# Elastic constant C12, shear modulus, Poisson's ratio and formation energy in crystals of four elements

The table lists elastic constant C12, shear modulus, Poisson's ratio and formation energy for 10 crystals of four elements. All values were calculated with PBEsol in GPAW 26.7.0.

```
crystal     structure  C12 (GPa)  shear modulus (GPa)  Poisson's ratio  formation energy (eV/atom)
HfMo2SiC4        P3m1        194                51.34           0.3834                       0.207
Cs2MnHgF6       Fm-3m          9                 5.69           0.3707                      -2.351
GaAuHg2Te4        I-4         41                16.50           0.3465                      -0.182
K2CuAsCl6       Fm-3m         30                14.97           0.3335                      -1.207
K2CuPCl6        Fm-3m         30                16.46           0.3229                      -1.147
In4SeC2S          I-4         67                36.62           0.3094                       0.168
TaWSiC           P3m1        215               119.92           0.3031                      -0.204
ScAlIn2O6          R3        155                86.44           0.2960                      -2.435
CaAl2SnO6         R-3         93                67.88           0.2633                      -2.662
GaB2SbAs2       I-4m2         26                71.64           0.2093                       0.145
```

Crystals with a higher shear modulus mostly have a higher elastic constant C12 as well. Against the trend, GaB2SbAs2 has a higher shear modulus than GaAuHg2Te4, 71.64 GPa against 16.50 GPa, and an elastic constant C12 that is lower, 26 GPa against 41 GPa.

Split the table into the 3 crystals that contain carbon and the rest. The mean elastic constant C12 is 159 GPa in the first group and 55 GPa in the second. Of all entries, TaWSiC shows the highest elastic constant C12 (215 GPa) and Cs2MnHgF6 the lowest (9 GPa).